## The shear modulus, transverse speed of sound and formation energy of crystals that contain gallium

Calculations with MACE 0.3.16 at the MACE-MPA-0 level furnish the shear modulus, transverse speed of sound and formation energy of the 11 crystals that contain gallium collected in the following table.

| crystal | structure | shear modulus (GPa) | transverse speed of sound (km/s) | formation energy (eV/atom) |
|---|---|---|---|---|
| GaInP2 | P4/mmm | 42 | 2.81 | 0.020 |
| GaIn4Sb4N | Cm | 19 | 1.80 | −0.005 |
| AlGa2InSb4 | Pmm2 | 23 | 2.13 | −0.148 |
| V12Ga3Si | Fm-3 | 38 | 2.39 | −0.262 |
| La2GaInNi8 | P-6m2 | 47 | 2.39 | −0.326 |
| Zn2GaAgS4 | Aem2 | 24 | 2.38 | −0.643 |
| Sc2GaN3 | P-6m2 | 69 | 3.98 | −1.298 |
| AlGa6InO12 | P1 | 53 | 3.08 | −2.079 |
| AlGaB2O6 | R32 | 112 | 5.19 | −2.572 |
| Sc2GaInO6 | R-3 | 69 | 3.64 | −2.728 |
| Gd2AlGaO6 | R3 | 58 | 2.89 | −3.002 |

The extremes of formation energy are found in GaInP2 (0.020 eV/atom) and Gd2AlGaO6 (−3.002 eV/atom). The formation energy and the shear modulus broadly move in opposite directions: where the one is higher, the other is usually lower. Compare GaInP2 with AlGa2InSb4. With 0.020 eV/atom against −0.148 eV/atom, GaInP2 has a higher formation energy, yet its shear modulus of 42 GPa is higher than the 23 GPa of AlGa2InSb4. Those crystals that contain oxygen, 4 in number, average −2.595 eV/atom in formation energy, whereas the rest average −0.380 eV/atom.